The effective hole mass and band gap shown here for 6 crystals of three elements are calculated values. SIESTA 5.4.2 was used, with PBEsol+D3(BJ) as the method. Prior to these calculations, the structures were relaxed with PBE.

```
crystal	structure	hole mass (mₑ)	band gap (eV)
Al3InO6	R3	2.31	3.44
InPS4	I-4	0.91	2.30
SiSnC2	P6_3mc	0.47	1.01
Si7SnC8	P3m1	0.59	0.71
KInSe2	I-42d	0.62	1.36
GeSnC2	P6_3mc	0.31	1.36
```

Crystals with a larger effective hole mass tend to have a larger band gap as well. An exception is found for Si7SnC8 and GeSnC2: the effective hole mass of Si7SnC8 is larger (0.59 mₑ against 0.31 mₑ), yet its band gap is smaller (0.71 eV against 1.36 eV). The 3 crystals that contain indium have a mean band gap of 2.37 eV, the others one of 1.03 eV.